Using mBJ in VASP, we calculated the minimum direct gaps of 7 crystals of space group R3m that contain sulfur, which the table below summarizes. Structural relaxation had been carried out with LDA before the present calculations. No calculation enters the mean atomic mass, which is fixed by the chemical formula.

| crystal | minimum direct gap (eV) | mean atomic mass (u) |
|---|---|---|
| HgPbTeS | 0.91 | 142 |
| Cd2Sn2Se3S | 0.94 | 91 |
| CdHgSeS | 1.02 | 106 |
| SnPbTeS | 1.54 | 121 |
| ZnCdSeS | 2.73 | 72 |
| Zn5Se2S3 | 3.12 | 58 |
| MgZn4S5 | 3.95 | 45 |

The largest minimum direct gap in the set belongs to MgZn4S5, at 3.95 eV, while HgPbTeS has the smallest minimum direct gap, at 0.91 eV. A larger minimum direct gap is, in most cases, accompanied by a lower mean atomic mass. Compared with Cd2Sn2Se3S, SnPbTeS has a larger minimum direct gap (1.54 eV against 0.94 eV) but a higher mean atomic mass (121 u against 91 u), contrary to the trend. Separating the 3 crystals that contain zinc from the rest gives a mean minimum direct gap of 3.27 eV for this group and 1.10 eV for the remainder.